Computed elastic constant C12 and elastic constant C44 for crystals of three elements

The table lists the elastic constant C12 and elastic constant C44 of 13 crystals of three elements, calculated with SevenNet-0 in SevenNet. The mean atomic mass came from the formula, not from the calculations.

\begin{tabular}{lrrrr}
\hline
crystal & structure & mean atomic mass (u) & C12 (GPa) & C44 (GPa) \\
\hline
K2IBr & P4/mmm & 71 & 6 & 2.1 \\
Sn2TeSe & R-3m & 111 & 18 & 35.3 \\
AuSbTe2 & P3m1 & 143 & 38 & 0.8 \\
Na8HfO6 & R-3 & 31 & 58 & 42.1 \\
YNiSb & half-Heusler & 90 & 61 & 25.3 \\
Ba2Pt3O8 & R-3m & 76 & 89 & 14.8 \\
CoNi2Ge6 & I4/mmm & 68 & 91 & 18.8 \\
Fe2NiPt & I4/mmm & 91 & 102 & 70.3 \\
Al2Cd3O6 & R3m & 44 & 108 & 19.1 \\
CoNiCu & P3m1 & 60 & 147 & 35.4 \\
Al2CoPt & P4/mmm & 77 & 152 & 61.2 \\
MnCo2Ni & P3m1 & 58 & 192 & 77.3 \\
TiNb3N4 & P-6m2 & 48 & 233 & 116.3 \\
\hline
\end{tabular}

Where the elastic constant C12 was higher, the elastic constant C44 was usually higher too. This did not hold for Ba2Pt3O8 and Sn2TeSe. Ba2Pt3O8 had a higher elastic constant C12 (89 GPa, against 18 GPa for Sn2TeSe), and yet its elastic constant C44 was lower: 14.8 GPa against 35.3 GPa. Averaged over the 4 crystals that contain cobalt, the elastic constant C12 was 146 GPa, compared with 79 GPa for the others. For elastic constant C12, the extremes were TiNb3N4 at 233 GPa and K2IBr at 6 GPa.